### A table of band gaps for crystals that contain oxygen

In this section we turn to 16 crystals that contain oxygen, whose band gaps were calculated with LDA using FLEUR and are set out in the table below. The mean atomic mass in the table is not a result of the calculations but follows directly from the chemical formula.

```
crystal           structure  mean atomic mass (u)  band gap (eV)
Sr6SnPbO2            P4/mmm                 88.36            0.0
TiSnPb2O6              I4/m                 67.70            2.3
TaAlPb2O6            P4/mmm                 71.83            1.4
La2O3                 P-3m1                 65.16            3.7
HfO2               P4_2/nmc                 70.16            4.4
HfMoCO                 P3m1                 75.61            0.0
Ba2TaAlO6            P4/mmm                 57.86            0.8
Ba2ZrTiO6            P4/mmm                 50.97            1.9
Y2SO2                 P-3m1                 48.37            2.8
HfO2               I4_1/amd                 70.16            4.3
V2CO                   R-3m                 32.47            0.0
GeO2               I4_1/amd                 34.88            2.6
BaZrO3     cubic perovskite                 55.31            3.2
LaAl2BiO6               R32                 49.78            2.8
SrNbSeO2             P4/mmm                 58.30            0.0
HfO2               fluorite                 70.16            3.7
```

If one sets the band gap against the mean atomic mass, no consistent pattern emerges for these crystals.